For each of 13 elemental crystals the table gives density, volume per atom and density of states near the Fermi level from optB86b-vdW calculations run in VASP 6.6.1.

```json
[
  {"crystal": "Pt", "structure": "hcp", "density (g/cm³)": 20.91, "volume per atom (Å³)": 15.5, "DOS within 0.2 eV of the Fermi level (states/eV per atom)": 1.942},
  {"crystal": "Ru", "structure": "bcc", "density (g/cm³)": 11.99, "volume per atom (Å³)": 14.0, "DOS within 0.2 eV of the Fermi level (states/eV per atom)": 1.990},
  {"crystal": "Pd", "structure": "fcc", "density (g/cm³)": 11.88, "volume per atom (Å³)": 14.9, "DOS within 0.2 eV of the Fermi level (states/eV per atom)": 2.157},
  {"crystal": "Pd", "structure": "bcc", "density (g/cm³)": 11.77, "volume per atom (Å³)": 15.0, "DOS within 0.2 eV of the Fermi level (states/eV per atom)": 1.286},
  {"crystal": "Co", "structure": "fcc", "density (g/cm³)": 9.24, "volume per atom (Å³)": 10.6, "DOS within 0.2 eV of the Fermi level (states/eV per atom)": 1.175},
  {"crystal": "Ni", "structure": "bcc", "density (g/cm³)": 9.11, "volume per atom (Å³)": 10.7, "DOS within 0.2 eV of the Fermi level (states/eV per atom)": 1.638},
  {"crystal": "Fe", "structure": "bcc", "density (g/cm³)": 8.41, "volume per atom (Å³)": 11.0, "DOS within 0.2 eV of the Fermi level (states/eV per atom)": 0.974},
  {"crystal": "Sn", "structure": "I4_1/amd", "density (g/cm³)": 7.11, "volume per atom (Å³)": 27.7, "DOS within 0.2 eV of the Fermi level (states/eV per atom)": 0.485},
  {"crystal": "V", "structure": "Pm-3n", "density (g/cm³)": 6.32, "volume per atom (Å³)": 13.4, "DOS within 0.2 eV of the Fermi level (states/eV per atom)": 1.371},
  {"crystal": "Se", "structure": "Pbam", "density (g/cm³)": 5.43, "volume per atom (Å³)": 24.2, "DOS within 0.2 eV of the Fermi level (states/eV per atom)": 0.494},
  {"crystal": "As", "structure": "Cmce", "density (g/cm³)": 5.42, "volume per atom (Å³)": 22.9, "DOS within 0.2 eV of the Fermi level (states/eV per atom)": 0.057},
  {"crystal": "Ba", "structure": "bcc", "density (g/cm³)": 3.91, "volume per atom (Å³)": 58.4, "DOS within 0.2 eV of the Fermi level (states/eV per atom)": 1.239},
  {"crystal": "Be", "structure": "hcp", "density (g/cm³)": 1.87, "volume per atom (Å³)": 8.0, "DOS within 0.2 eV of the Fermi level (states/eV per atom)": 0.067}
]
```

In this table, a higher density usually comes with a higher density of states near the Fermi level. The tendency fails for Sn compared with Ba. Its density is higher (7.11 g/cm³ against 3.91 g/cm³), but its density of states near the Fermi level is lower (0.485 states/eV per atom against 1.239 states/eV per atom). The highest density belongs to Pt, at 20.91 g/cm³, and the lowest density to Be, at 1.87 g/cm³.